## Table of calculated band gap and effective electron mass for crystals of space group Cm that contain sulfur

For 7 crystals of space group Cm that contain sulfur, the band gap and effective electron mass were calculated with PBEsol using GPAW. The results are collected in the following table. Unlike the other columns, the mean atomic mass is derived from the formula alone and was not calculated.

| crystal | band gap (eV) | mean atomic mass (u) | electron mass (mₑ) |
|---|---|---|---|
| LiCrSeS | 0.79 | 42 | 0.64 |
| Al3GaTe2S4 | 1.85 | 53 | 0.34 |
| Mg2ZnHgS4 | 1.56 | 55 | 0.18 |
| Ta2BiPS4O4 | 2.06 | 66 | 0.90 |
| Zn3Cd3TeSe3S2 | 0.78 | 80 | 0.09 |
| ZnCd4Se3S2 | 0.68 | 82 | 0.08 |
| Mg5HgTe5S | 1.50 | 83 | 0.15 |

Of the crystals in the table, Ta2BiPS4O4 has the largest band gap at 2.06 eV, and ZnCd4Se3S2 the smallest at 0.68 eV. In general, the band gap is larger where the effective electron mass is larger, with some exceptions. Not every pair follows the trend, however. LiCrSeS has a larger effective electron mass than Mg2ZnHgS4, with 0.64 mₑ compared with 0.18 mₑ, but its band gap of 0.79 eV is smaller than the 1.56 eV of Mg2ZnHgS4. Averaged over the 3 crystals that contain selenium, the band gap is 0.75 eV. For the others, the average is 1.74 eV.